Using the unnamed code with r2SCAN+rVV10, the elastic constant C33, volume per atom, elastic constant C44 and shear modulus of 7 crystals that contain scandium were calculated, and they are listed in the following table.

| crystal | C33 (GPa) | volume per atom (Å³) | C44 (GPa) | shear modulus (GPa) |
|---|---|---|---|---|
| Sc4GeTe7 (P-3m1) | 45.0 | 29.5 | 14 | 20 |
| Sc2Te2Se (R-3m) | 44.7 | 27.5 | 15 | 22 |
| ScInGe2S5 (P3m1) | 24.3 | 22.0 | 8 | 14 |
| ScAlIn2O6 (P-6m2) | 298.8 | 11.8 | 88 | 76 |
| Sc2O3 (R-3c) | 265.9 | 11.6 | 94 | 90 |
| ScAlCu2O4 (P-3m1) | 498.9 | 11.2 | 28 | 60 |
| YScAl2O6 (R3) | 270.8 | 10.5 | 90 | 95 |

The volume per atom and the shear modulus tend to move in opposite directions: a larger volume per atom usually goes with a lower shear modulus. The tendency does not hold for Sc4GeTe7 and ScInGe2S5. Although the volume per atom of Sc4GeTe7 is larger (29.5 Å³ against 22.0 Å³), its shear modulus is higher (20 GPa against 14 GPa). The volume per atom of Sc4GeTe7, 29.5 Å³, is the largest value in the table, and that of YScAl2O6, 10.5 Å³, is the smallest. The 4 crystals that contain oxygen have a mean volume per atom of 11.3 Å³, while the others have one of 26.3 Å³.